We look at 11 crystals of space group P3m1. The table gives their maximum zone-centre phonon frequency without LO shift and density. The values were calculated in MACE with MACE-MPA-0+D3(BJ). Unlike the other values, the mean atomic mass follows directly from the formula.

<table>
<tr><th>crystal</th><th>mean atomic mass (u)</th><th>max. phonon at Γ, no LO shift (cm⁻¹)</th><th>density (g/cm³)</th></tr>
<tr><td>HfSiGe2O8</td><td>39.99</td><td>1072.1</td><td>2.983</td></tr>
<tr><td>AlIn2N3</td><td>49.77</td><td>764.4</td><td>5.944</td></tr>
<tr><td>Al2PN</td><td>24.74</td><td>722.1</td><td>2.770</td></tr>
<tr><td>La5AlO9</td><td>57.70</td><td>661.1</td><td>6.393</td></tr>
<tr><td>Mg2ZnCdO4</td><td>36.30</td><td>595.3</td><td>4.642</td></tr>
<tr><td>YInO3</td><td>50.34</td><td>490.4</td><td>6.340</td></tr>
<tr><td>LaYO3</td><td>55.16</td><td>466.8</td><td>6.134</td></tr>
<tr><td>Ga3AlAs4</td><td>66.98</td><td>345.3</td><td>4.849</td></tr>
<tr><td>AlAgSe2</td><td>73.20</td><td>328.8</td><td>5.783</td></tr>
<tr><td>Al2InSb3</td><td>89.01</td><td>303.4</td><td>4.819</td></tr>
<tr><td>CdPbTeSe</td><td>131.55</td><td>158.9</td><td>5.822</td></tr>
</table>

The maximum zone-centre phonon frequency without LO shift ranges from 158.9 cm⁻¹ for CdPbTeSe to 1072.1 cm⁻¹ for HfSiGe2O8. Crystals with a higher maximum zone-centre phonon frequency without LO shift mostly have a lower mean atomic mass. Not every pair follows the trend. Take HfSiGe2O8 and Al2PN, with a maximum zone-centre phonon frequency without LO shift of 1072.1 cm⁻¹ and 722.1 cm⁻¹. The mean atomic mass values are 39.99 u and 24.74 u. So the mean atomic mass of HfSiGe2O8 is higher, against the trend.

These calculations do not show whether all of these crystals can be made. Some exist only on paper.